The following table presents the band gaps of 12 crystals of space group I-4m2, as calculated with HSE06 using the unnamed plane-wave code. The atomic positions and cell shapes were taken from earlier relaxations carried out with PBEsol. Of the quantities listed, the mean atomic mass alone is taken from the formula and not from the calculations.

| crystal | mean atomic mass (u) | band gap (eV) |
|---|---|---|
| ZrTaV4 | 79.3 | 0.00 |
| GaGeSbTe4 | 110.6 | 0.00 |
| CaCoNiSi2 | 42.8 | 0.00 |
| GaGeBiSe4 | 95.3 | 0.00 |
| Ga3Sb2P | 80.6 | 0.84 |
| In5As2P3 | 81.7 | 1.01 |
| RbKCuBr4 | 72.5 | 1.82 |
| MnCd2S3 | 62.7 | 2.54 |
| Sc2AlGa2N5 | 32.6 | 3.47 |
| MnZn2S3 | 47.0 | 3.62 |
| NaLaTa2O7 | 57.8 | 3.82 |
| Li2ScInO4 | 29.7 | 4.54 |

In general, the band gap tends to be smaller where the mean atomic mass is higher. One deviation concerns RbKCuBr4 and CaCoNiSi2. The mean atomic mass is higher for RbKCuBr4, at 72.5 u against 42.8 u, but the band gap of RbKCuBr4, 1.82 eV, is larger than that of CaCoNiSi2, 0.00 eV. Computations of this nature leave open whether every one of these crystals can be produced, and a number of them remain theoretical.